## Calculated density of states near the Fermi level and work function of films with (110) faces

Listed below are 8 films with (110) faces together with their density of states near the Fermi level and work function. All values were calculated with PBEsol+D3 using GPAW 26.7.0. Prior to these calculations, the structures were relaxed with PBEsol.

| crystal | crystal structure | film | DOS within 0.2 eV of the Fermi level (states/eV per atom) | work function (eV) |
|---|---|---|---|---|
| Ca2ZnHg(110) | – | 10 Å, Zn at the surface | 0.79 | 3.13 |
| CaHg(110) | – | 10 Å, Hg at the surface | 0.75 | 3.28 |
| Ca2MgHg(110) | – | 10 Å, Mg at the surface | 0.80 | 3.29 |
| Ca2CdHg(110) | – | 10 Å, Cd at the surface | 0.76 | 3.30 |
| SrSi2(110) | I4_1/amd | 7.8 Å | 0.47 | 3.37 |
| Li3Cd(110) | Fm-3m | 7.0 Å | 0.58 | 3.49 |
| MgAg(110) | CsCl type | 11.6 Å | 0.34 | 4.14 |
| BeAlB(110) | – | 9 Å, Al at the surface | 0.11 | 4.60 |

In general, the work function is smaller where the density of states near the Fermi level is higher. An exception is found for Ca2MgHg(110) and Ca2ZnHg(110): the density of states near the Fermi level of Ca2MgHg(110) is higher (0.80 states/eV per atom against 0.79 states/eV per atom), yet its work function is larger (3.29 eV against 3.13 eV). A mean work function of 3.25 eV is found for the 4 crystals that contain calcium, compared with 3.90 eV for the rest.